The 9 crystals of space group P-6m2 that contain nitrogen in the table are listed with their lattice parameter a, shear modulus and elastic constant C13. These were obtained from calculations with PBEsol in VASP 6.6.1.

```
crystal	a (Å)	shear modulus (GPa)	C13 (GPa)
ScInN2	3.7226	60.9	103.33
MgZnNF	3.5100	45.4	60.48
Ti2BrN	3.0672	98.7	60.39
Nb4AlSiN2	3.0071	95.8	181.88
Ti4AlSiN2	2.9584	121.0	115.63
TiNbN2	2.9370	188.3	116.75
HfW5N6	2.9106	139.1	259.36
Ta2W3CN4	2.9037	180.8	227.33
TiWN2	2.8671	244.0	141.95
```

Highest value of elastic constant C13: HfW5N6, 259.36 GPa. Lowest value: Ti2BrN, 60.39 GPa. In most cases, a crystal whose lattice parameter a is larger has a lower elastic constant C13. An exception: ScInN2, with a larger lattice parameter a than Ti2BrN (3.7226 Å against 3.0672 Å), has an elastic constant C13 of 103.33 GPa, which is higher than the 60.39 GPa of Ti2BrN. Likewise, Nb4AlSiN2 has a larger lattice parameter a than TiNbN2 (3.0071 Å vs. 2.9370 Å) and nevertheless a higher elastic constant C13 (181.88 GPa vs. 116.75 GPa). For TiNbN2, the lattice parameter a is 2.9370 Å and the elastic constant C13 is 116.75 GPa. For HfW5N6, these are 2.9106 Å and 259.36 GPa. The lattice parameter a is nearly the same, the elastic constant C13 clearly is not.